### Crystals of three elements: minimum direct gaps

This page collects calculated minimum direct gaps for 6 crystals of three elements. The calculations used PBEsol as implemented in VASP. The crystal structures were relaxed beforehand with PBE. Mean atomic masses come directly from the formulas, not from the calculations.

| crystal | mean atomic mass (u) | minimum direct gap (eV) |
|---|---|---|
| ZrHfSe4 (Pmmn) | 97.6 | 0.196 |
| CdSnO3 (R-3) | 55.8 | 0.992 |
| Ga4AsP3 (Amm2) | 55.8 | 1.037 |
| GaAlN2 (Cm) | 31.2 | 2.696 |
| CaMoO4 (I4_1/a) | 33.3 | 3.349 |
| Y3ScO6 (R3) | 40.8 | 4.569 |

At the two ends of the minimum direct gap range are Y3ScO6, with 4.569 eV, and ZrHfSe4, with 0.196 eV. Sorting by minimum direct gap roughly reverses the order by mean atomic mass: a larger minimum direct gap mostly goes with a lower mean atomic mass.

An exception appears with Y3ScO6, whose minimum direct gap of 4.569 eV exceeds that of GaAlN2 (2.696 eV). Its mean atomic mass, 40.8 u, is nevertheless higher than that of GaAlN2, 31.2 u. Crystals that contain oxygen (3 of them) average 2.970 eV in minimum direct gap, compared with 1.310 eV for the remaining entries.